Elastic constant C44 and elastic constant C13 for crystals of four elements

Using MACE 0.3.16 with MACE-MPA-0, we calculated the elastic constant C44 and elastic constant C13 of 16 crystals of four elements, and the results are collected in the table.

\begin{tabular}{lrrr}
\hline
crystal & structure & C44 (GPa) & C13 (GPa) \\
\hline
Ga2HgPb2O6 & R-3m & 2.84 & 9.4 \\
CsYCdN2 & P-4m2 & 5.46 & 16.8 \\
GaIn3Au3Sb & R3m & 11.25 & 46.0 \\
CaLa2CdAg4 & P4/mmm & 12.10 & 38.1 \\
AlCu2AgTe4 & I-42m & 14.55 & 40.0 \\
BaNa2SnO4 & P-6m2 & 28.42 & 18.9 \\
Ga3AsPN & P3m1 & 34.88 & 51.4 \\
BaSrRhO4 & I4mm & 38.85 & 61.5 \\
Zn2Ni3Pd3N2 & P4mm & 39.95 & 122.2 \\
Al3CoNiCu & P3m1 & 57.40 & 91.2 \\
Al2GaInO6 & P-6m2 & 79.21 & 81.0 \\
YSc2In2N5 & R3m & 91.20 & 83.5 \\
ZrHfTiN3 & P3m1 & 148.70 & 180.5 \\
Zr2HfSiO8 & R-3m & 180.46 & 203.1 \\
Hf2Ti2C3N & R-3m & 185.45 & 146.0 \\
HfTi6C2N5 & R3m & 192.06 & 169.9 \\
\hline
\end{tabular}

Elastic constant C13 and elastic constant C44 tend to rise together here: where the elastic constant C13 is higher, the elastic constant C44 is usually higher too. Consider GaIn3Au3Sb and BaNa2SnO4. Although the elastic constant C13 of GaIn3Au3Sb is higher (46.0 GPa against 18.9 GPa), its elastic constant C44 is lower: 11.25 GPa against 28.42 GPa.